This table covers band gap and effective electron mass for 7 crystals that contain potassium. The numbers come from calculations. They were run in FLEUR MaX-R8.1 with WC. Before these calculations, the structures were relaxed. The method for that step was PBE. One column is not computed: the mean atomic mass. It is taken from the formula.

| crystal | structure | band gap (eV) | mean atomic mass (u) | electron mass (mₑ) |
|---|---|---|---|---|
| K2CuSb | Cmcm | 1.077 | 65.88 | 0.4 |
| K2AgSb | Cmcm | 1.126 | 76.96 | 0.4 |
| K8Te3Se | Pm-3m | 1.996 | 64.55 | 0.3 |
| CsKICl | R3m | 3.790 | 83.59 | 0.4 |
| K2NaCl3 | I4/mmm | 4.817 | 34.59 | 0.4 |
| KBH4 | F-43m | 6.147 | 8.99 | 0.7 |
| KYF4 | R-3m | 7.151 | 34.00 | 0.6 |

The top value of the band gap belongs to KYF4: 7.151 eV. The bottom value belongs to K2CuSb: 1.077 eV. Compare the band gap with the mean atomic mass. Crystals with a larger band gap mostly have a lower mean atomic mass. This is a tendency, not a rule. CsKICl and K2CuSb break this trend. CsKICl has the larger band gap of the two, 3.790 eV against 1.077 eV. Yet its mean atomic mass is higher: 83.59 u against 65.88 u.